## Table of band gaps for crystals that contain zinc

We look at 16 crystals that contain zinc. The table gives their band gaps. The values were calculated in CP2K 2026.2 with optB88-vdW. The crystal structures were relaxed beforehand with PBE. The mean atomic mass needs no calculation of the crystal. The formula is enough.

| crystal | band gap (eV) | mean atomic mass (u) |
|---|---|---|
| ZnIr (NiAs type) | 0.0 | 128.8 |
| Zn3Bi2 (Pn-3m) | 0.0 | 122.8 |
| Zn5Pt3 (Pmm2) | 0.0 | 114.0 |
| ZnAg2SiSe4 (I-4) | 0.8 | 78.1 |
| Zn4Cd4SeS7 (P3m1) | 1.0 | 63.4 |
| ZnNiCu2 (P4/mmm) | 0.0 | 62.8 |
| LuZnAlC2 (P-4m2) | 0.7 | 58.3 |
| Ba2ZnMoO6 (Fm-3m) | 2.3 | 53.2 |
| Zn2GeSnO6 (R3) | 1.6 | 41.8 |
| ZnGeN2 (Pna2_1) | 1.8 | 41.5 |
| MgZn5O6 (P31m) | 1.1 | 37.3 |
| TiZnO3 (R3c) | 2.9 | 32.2 |
| ZnSiN2 (Pna2_1) | 3.3 | 30.4 |
| MgZn3Si4N8 (P1) | 3.4 | 27.8 |
| MgZnSi2N4 (Pc) | 3.4 | 25.2 |
| Mg3ZnSi4N8 (P1) | 3.7 | 22.7 |

Sort the crystals by band gap. The mean atomic mass then mostly falls. So a larger band gap tends to mean a lower mean atomic mass. Ba2ZnMoO6 has a larger band gap than MgZn5O6 (2.3 eV against 1.1 eV). Yet its mean atomic mass is higher: 53.2 u against 37.3 u. The tendency fails for ZnAg2SiSe4 and ZnNiCu2 too. For ZnAg2SiSe4, the band gap is 0.8 eV. For ZnNiCu2, it is 0.0 eV. So ZnAg2SiSe4 has the larger band gap. But the mean atomic mass of ZnAg2SiSe4 is 78.1 u, and that of ZnNiCu2 is 62.8 u. The mean atomic mass of ZnAg2SiSe4 is therefore higher. The mean band gap is 3.1 eV for the 5 crystals that contain nitrogen. For the others it is 0.9 eV.